**Net spin moments per atom calculated for crystals that contain neodymium**

The table contains 10 crystals that contain neodymium together with their net spin moments per atom, which were calculated with r2SCAN in VASP. The crystal structures used here had been relaxed beforehand with PBEsol. The mean atomic mass followed from the formula and was therefore not one of the calculated results.

```
crystal    structure  net moment per atom (μB)  mean atomic mass (u)
NdMn2Si2      I4/mmm                       1.5                  62.1
Nd2SO2         P-3m1                       1.2                  70.5
NdClO         P4/nmm                       1.0                  65.2
NdBrO         P4/nmm                       1.0                  80.0
NdAl2Ni         Cmcm                       0.9                  64.2
Nd2CuO4       I4/mmm                       0.8                  59.4
NdPd2Si2      I4/mmm                       0.7                  82.7
NdIr3B2       P6/mmm                       0.6                 123.8
NdBi2BrO4     P4/mmm                       0.4                  88.3
NdH3C3O6         R3m                       0.2                  21.5
```

The largest net spin moment per atom in the table was found for NdMn2Si2, at 1.5 μB, while the smallest net spin moment per atom was that of NdH3C3O6, at 0.2 μB. The mean atomic mass and the net spin moment per atom did not appear to be related in any clear way.